# The lattice parameter a, formation energy and density of crystals of space group P6_422

The following table lists 6 crystals of space group P6_422 together with their lattice parameter a, formation energy and density, values that were obtained from SevenNet-0 calculations carried out in SevenNet. Whereas the other quantities were calculated, the mean atomic mass is obtained directly from the formula of each crystal.

```
crystal,a (Å),formation energy (eV/atom),density (g/cm³),mean atomic mass (u)
AlPO4,5.16,-2.69,2.32,20.3
NbSi2,4.82,-0.56,5.58,49.7
TaSi2,4.81,-0.48,8.94,79.0
CrSi2,4.41,-0.41,5.04,36.1
WSi2,4.63,-0.38,9.72,80.0
WSn2,5.38,0.65,11.66,140.4
```

Ordering the crystals by density gives precisely the same sequence as ordering them by mean atomic mass. Within this set, WSn2 has the highest density, at 11.66 g/cm³, whereas AlPO4 has the lowest density, at 2.32 g/cm³.